# Data on crystals of space group R-3: band gap, shear modulus and lattice parameter c

For each of 6 crystals of space group R-3, the table gives the band gap, shear modulus and lattice parameter c as calculated with PBEsol in CP2K.

| crystal | band gap (eV) | shear modulus (GPa) | c (Å) |
|---|---|---|---|
| Al3GaO6 | 4.4 | 107.8 | 13.9527 |
| Al3InO6 | 3.5 | 93.9 | 15.3321 |
| AlGaS3 | 1.4 | 38.3 | 16.4848 |
| AlGaSe3 | 0.0 | 22.3 | 17.5233 |
| CaHgC2O6 | 2.0 | 21.2 | 16.7494 |
| PdSnBr6 | 0.0 | 10.8 | 18.6650 |

The highest shear modulus in the table belongs to Al3GaO6, at 107.8 GPa, and the lowest to PdSnBr6, at 10.8 GPa. There is a general tendency for a higher shear modulus to be accompanied by a smaller lattice parameter c. AlGaSe3 is an exception: its shear modulus is higher than that of CaHgC2O6 (22.3 GPa against 21.2 GPa), yet its lattice parameter c is larger (17.5233 Å against 16.7494 Å).